### Volume per atom, density and net spin moment per atom of crystals that contain aluminium

For 8 crystals that contain aluminium, the volume per atom, density and net spin moment per atom were calculated with vdW-DF-cx using SIESTA, and the results are collected in the table.

| crystal | structure | volume per atom (Å³) | density (g/cm³) | net moment per atom (μB) |
|---|---|---|---|---|
| Al3CoNiIr | P3m1 | 12.4 | 8.70 | 0.00 |
| TiAl3O6 | R3 | 9.2 | 4.06 | 0.10 |
| VAlAs2I2 | Cm | 27.0 | 4.93 | 0.14 |
| Mn3AlAuO8 | Cm | 10.4 | 6.35 | 0.67 |
| VAlBi | P3_112 | 18.6 | 8.56 | 0.21 |
| AlCoNi | P3m1 | 11.6 | 6.92 | 0.00 |
| AlCo | CsCl type | 11.5 | 6.21 | 0.00 |
| AlFeBi2O6 | C2/m | 11.1 | 8.96 | 0.23 |

A mean net spin moment per atom of 0.00 μB was found for the 3 crystals that contain cobalt, and one of 0.27 μB for all others. No clear connection between the net spin moment per atom and the volume per atom was found in this set.